## Crystals of space group C2/m: density of states near the Fermi level and mean nearest-neighbour distance

The table lists the density of states near the Fermi level and mean nearest-neighbour distance of 10 crystals of space group C2/m, as calculated with PBEsol in VASP 6.6.1.

```
crystal,DOS within 0.2 eV of the Fermi level (states/eV per atom),mean nearest-neighbour distance (Å)
BaSi2,0.371,2.7361
TaPt2Te6,0.508,2.7086
MgCd2,0.280,3.0225
Ta2Co3NiRu2,1.035,2.6111
TaNb3N4,0.427,2.1495
Al7Cu,0.376,2.7512
ZrAlW2C4,0.291,2.1610
Al2WMo,0.514,2.6805
Au3Pd2Ir,0.930,2.7795
Ta3Nb2C5,0.328,2.2136
```

The values in the table give no indication of a clear link between the mean nearest-neighbour distance and the density of states near the Fermi level. Among the crystals listed, Ta2Co3NiRu2 has the highest density of states near the Fermi level, at 1.035 states/eV per atom, and MgCd2 the lowest, at 0.280 states/eV per atom. Although Al7Cu and Au3Pd2Ir have almost equal mean nearest-neighbour distances, 2.7512 Å and 2.7795 Å, their densities of states near the Fermi level are clearly different, at 0.376 states/eV per atom and 0.930 states/eV per atom.